The table below lists 8 crystals of space group F-43m with their minimum optical phonon frequency, elastic constant C44, Poisson's ratio and transverse speed of sound, all of them calculated with MACE-MPA-0 in MACE 0.3.16.

| crystal | min. optical phonon at Γ (cm⁻¹) | C44 (GPa) | Poisson's ratio | transverse speed of sound (km/s) |
|---|---|---|---|---|
| MgAl4CdO8 | 159 | 112 | 0.31 | 4.16 |
| Al4GaCuO8 | 148 | 111 | 0.30 | 4.45 |
| BeCoNiGe | 186 | 103 | 0.35 | 2.88 |
| MgTaZnRe | 130 | 85 | 0.36 | 2.00 |
| MgAl4PbO8 | 139 | 55 | 0.36 | 3.11 |
| LiCr4AlS8 | 113 | 42 | 0.32 | 3.19 |
| Be4TeS7 | −67 | 27 | 0.29 | 2.92 |
| CaLiZn2 | 100 | 5 | 0.41 | 1.37 |

There is a tendency here: where the elastic constant C44 is higher, the minimum optical phonon frequency is usually higher too. The tendency does not hold for every pair. MgAl4CdO8 has the higher elastic constant C44 (112 GPa against 103 GPa for BeCoNiGe), yet its minimum optical phonon frequency of 159 cm⁻¹ is lower than that of BeCoNiGe, at 186 cm⁻¹. The mean elastic constant C44 is 93 GPa for the 3 crystals that contain oxygen and 52 GPa for all the rest.

A quick word on the negative numbers below. They are imaginary phonon frequencies written with a minus sign, and having even one of them means this form of the structure is not stable.